We calculated the minimum direct gaps of 11 crystals of three elements with G0W0@LDA. The calculations used ABINIT. The table gives the results. We used structures relaxed with r2SCAN. The mean atomic mass is not a calculated result. It follows from the formula.

| crystal | mean atomic mass (u) | minimum direct gap (eV) |
|---|---|---|
| CsK2Sb (Heusler) | 83.2 | 1.51 |
| K2PtC2 (P-3m1) | 59.5 | 1.75 |
| Ca2MgSe3 (P-3m1) | 56.9 | 3.74 |
| Zn3SeS2 (P3m1) | 56.5 | 2.29 |
| KTaO3 (cubic perovskite) | 53.6 | 4.30 |
| ZrSO (half-Heusler) | 46.4 | 2.18 |
| CsCaF3 (cubic perovskite) | 46.0 | 10.57 |
| SrZrO3 (cubic perovskite) | 45.4 | 5.52 |
| SrMgS2 (P4/mmm) | 44.0 | 2.86 |
| K3SeF (Pm-3m) | 43.1 | 3.81 |
| KMgF3 (cubic perovskite) | 24.1 | 11.99 |

Minimum direct gap and mean atomic mass mostly run in opposite directions. A larger minimum direct gap usually comes with a lower mean atomic mass. Compare Ca2MgSe3 with ZrSO. The minimum direct gap of Ca2MgSe3 is larger, at 3.74 eV against 2.18 eV. But its mean atomic mass is higher, at 56.9 u against 46.4 u.

For minimum direct gap, KMgF3 stands at the top with 11.99 eV. CsK2Sb stands at the bottom with 1.51 eV. The 3 crystals that contain fluorine have a mean minimum direct gap of 8.79 eV. The others have a mean of 3.02 eV.